For 16 crystals that contain nitrogen, the density, volume per atom and formation energy were calculated with PBE using VASP and are given below. Mean atomic masses are obtained from the chemical formula, not from the calculations.

| crystal | structure | mean atomic mass (u) | density (g/cm³) | volume per atom (Å³) | formation energy (eV/atom) |
|---|---|---|---|---|---|
| Ga6Sb2P3N | P3m1 | 64.1 | 4.803 | 22.15 | -0.1159 |
| Ga3InAs3N | Pmm2 | 70.3 | 5.423 | 21.54 | -0.1995 |
| AlGa4P2N3 | Cm | 41.0 | 4.593 | 14.82 | -0.3715 |
| Hf4CS2N | P-31m | 100.5 | 11.390 | 14.65 | -1.4582 |
| Ta6CN2 | P312 | 125.1 | 15.258 | 13.61 | -0.8403 |
| Mg2GeSnN4 | Pc | 37.0 | 4.664 | 13.17 | -0.4546 |
| ScAlGa2N4 | P3m1 | 33.4 | 4.553 | 12.19 | -0.9440 |
| YSc4GaN6 | P2/c | 35.2 | 4.922 | 11.88 | -1.4973 |
| Zr3NbN4 | P4/mmm | 52.8 | 7.434 | 11.80 | -1.5447 |
| GaInN2 | C2/m | 53.1 | 7.484 | 11.79 | 0.2200 |
| AlW2N3 | P3m1 | 72.8 | 10.508 | 11.50 | -0.4436 |
| Sc5Ga2N7 | R-3m | 33.0 | 4.966 | 11.04 | -1.3493 |
| TaNb3C2N2 | R-3m | 64.0 | 9.634 | 11.02 | -0.8240 |
| B2AsN | Cm | 27.6 | 4.206 | 10.91 | -0.0452 |
| GeSn2C3N8 | Pm | 32.7 | 5.299 | 10.25 | 0.7601 |
| Al2InN3 | P-3m1 | 35.1 | 5.867 | 9.94 | -0.5814 |

In general, the density is higher where the mean atomic mass is higher. Ga6Sb2P3N and Al2InN3 run against this tendency. The mean atomic mass is 64.1 u for Ga6Sb2P3N and 35.1 u for Al2InN3, but the density of Ga6Sb2P3N, 4.803 g/cm³, is lower than that of Al2InN3, 5.867 g/cm³.

The volume per atom is 22.15 Å³ for Ga6Sb2P3N and 9.94 Å³ for Al2InN3. This difference explains why Ga6Sb2P3N is the less dense crystal despite its heavier atoms. Of the crystals in the table, 4 contain carbon. Their mean density is 10.395 g/cm³, while the others average 5.785 g/cm³. Of the crystals listed, Ta6CN2 has the highest density (15.258 g/cm³) and B2AsN the lowest (4.206 g/cm³).